### Crystals of space group P4/mmm: density, degree of spin polarisation near the Fermi level and mean nearest-neighbour distance

Here we collect 10 crystals of space group P4/mmm. For each one the table gives the density, degree of spin polarisation near the Fermi level and mean nearest-neighbour distance, calculated with PBE using VASP 6.6.1. With PBE, expect volumes a little above the measured ones and densities a little below.

```
crystal    density (g/cm³)  degree of spin polarisation (%)  mean nearest-neighbour distance (Å)
CaCoO2               4.628                            75.42                               2.0531
BaCaMn2O6            5.510                            98.72                               2.0854
Ba2TiMnO6            6.189                            99.68                               2.1458
Ba2HfMnO6            7.413                            99.57                               2.1647
Ba2ZrMnO6            6.264                            99.69                               2.1674
Sr2ZrRuO6            5.676                            79.82                               2.1776
FeCoNi2              8.706                            59.66                               2.4772
FeCoPd2             10.036                            64.56                               2.6745
FeCoPt2             15.250                            47.26                               2.6813
NaEuCd2              5.802                            10.53                               3.3056
```

On the whole, a larger mean nearest-neighbour distance goes with a lower degree of spin polarisation near the Fermi level in this table. Expect some exceptions. The tendency does not hold for Ba2ZrMnO6 and CaCoO2. The mean nearest-neighbour distance of Ba2ZrMnO6 is 2.1674 Å and that of CaCoO2 is 2.0531 Å, but the degree of spin polarisation near the Fermi level of Ba2ZrMnO6 (99.69 %) is higher than that of CaCoO2 (75.42 %).

Among these crystals, Ba2ZrMnO6 has the highest degree of spin polarisation near the Fermi level (99.69 %) and NaEuCd2 the lowest (10.53 %). The 6 crystals that contain oxygen have a mean degree of spin polarisation near the Fermi level of 92.15 %. For the others the mean is 45.50 %. Replacing one element by the next heavier member of its group gives no steady trend in degree of spin polarisation near the Fermi level: Ba2TiMnO6 99.68 %, Ba2ZrMnO6 99.69 %, Ba2HfMnO6 99.57 %.